# Defect formation energy and outward shift of the neighbours across point defects in crystals that contain bismuth

The table covers 6 point defects in crystals that contain bismuth. Each row gives the defect formation energy and outward shift of the neighbours as calculated with PBEsol in SIESTA.

```json
[
  {"crystal": "BiSbAs2O10", "crystal structure": "P-1", "defect": "Sb-on-As antisite, cell of 28 atoms", "defect formation energy (eV)": 0.54, "mean outward shift of neighbours (Å)": 0.18},
  {"crystal": "BiSbTe2Se", "crystal structure": "–", "defect": "Bi-on-Se antisite, sheet, cell of 20 atoms", "defect formation energy (eV)": 1.92, "mean outward shift of neighbours (Å)": 0.07},
  {"crystal": "BiSbS3", "crystal structure": "C2", "defect": "Sb-on-Bi antisite, cell of 30 atoms", "defect formation energy (eV)": 0.18, "mean outward shift of neighbours (Å)": -0.03},
  {"crystal": "YPdBi", "crystal structure": "half-Heusler", "defect": "Y-on-Bi antisite, cell of 24 atoms", "defect formation energy (eV)": 2.71, "mean outward shift of neighbours (Å)": -0.10},
  {"crystal": "Li3Bi", "crystal structure": "Fm-3m", "defect": "Bi vacancy, cell of 31 atoms", "defect formation energy (eV)": 0.87, "mean outward shift of neighbours (Å)": -0.10},
  {"crystal": "RbTl2Bi", "crystal structure": "I4/mmm", "defect": "Tl vacancy, −0.8% biaxial strain in the (001) plane, cell of 31 atoms", "defect formation energy (eV)": 0.32, "mean outward shift of neighbours (Å)": -0.13}
]
```

The outward shift of the neighbours ranges from -0.13 Å for the Tl vacancy in RbTl2Bi up to 0.18 Å for the Sb-on-As antisite in BiSbAs2O10. There is no clear trend between the defect formation energy and the outward shift of the neighbours here. The 3 crystals that contain antimony have a mean outward shift of the neighbours of 0.07 Å, against -0.11 Å for the rest.

Defects are taken as neutral, and atoms removed or added are exchanged with the pure elements.